The following table gives calculated values for the volume per atom and formation energy of 15 crystals of space group Im-3m. All values come from PET-MAD-S 1.6 calculations performed in UPET.

| crystal | volume per atom (Å³) | formation energy (eV/atom) |
|---|---|---|
| Al3GaF12 | 12.1 | -3.617 |
| AlGa3F12 | 12.9 | -3.124 |
| Al4RhRu3 | 13.3 | -0.856 |
| V3Rh12Sb | 13.8 | -0.373 |
| ScZn3Ag4 | 16.8 | -0.045 |
| NbAg7 | 17.6 | 0.323 |
| Sc4Cu3Au | 17.8 | -0.425 |
| YSc3Cu4 | 18.0 | -0.255 |
| Y3ScCu4 | 19.9 | -0.226 |
| LiMg7 | 22.0 | -0.011 |
| La4MgZn3 | 27.5 | -0.239 |
| La4Mg3Zn | 30.3 | -0.153 |
| CsRb3Au4 | 35.0 | -0.296 |
| Cs3RbI4 | 47.5 | -1.888 |
| Cs4Sn3PbI12 | 49.0 | -1.232 |

Within this set, the volume per atom does not follow the formation energy in any recognizable way. The extremes of the volume per atom in this set are Cs4Sn3PbI12, at 49.0 Å³, and Al3GaF12, at 12.1 Å³, the former being the largest and the latter the smallest. Averaged over the 3 crystals that contain caesium, the volume per atom is 43.8 Å³. For the remaining crystals the average is 18.5 Å³.